Listed here are 10 crystals of three elements together with their Young's modulus and longitudinal speed of sound, each calculated with LDA in SIESTA.

```
crystal                    Young's modulus (GPa)  longitudinal speed of sound (km/s)
TiMoN2 (P-3m1)                               588                                9.50
LiTaO3 (cubic perovskite)                    294                                7.54
Sc2CN (R-3m)                                 268                                8.98
LiBiO3 (R3c)                                 158                                4.87
Cd4S3O (Pm-3m)                               108                                4.86
In4Sb3P (P-43m)                               59                                3.81
BiSbSe3 (C2/m)                                52                                3.18
Na7LiS4 (P-43m)                               48                                5.51
LiInS2 (P3m1)                                 42                                4.19
CdCoO2 (P-4m2)                                34                                4.73
```

A higher longitudinal speed of sound generally goes together with a higher Young's modulus in this table. CdCoO2 and BiSbSe3 run against this tendency. CdCoO2 has the higher longitudinal speed of sound of the two (4.73 km/s against 3.18 km/s), yet its Young's modulus is lower (34 GPa against 52 GPa). The longitudinal speed of sound ranges from 3.18 km/s for BiSbSe3 to 9.50 km/s for TiMoN2.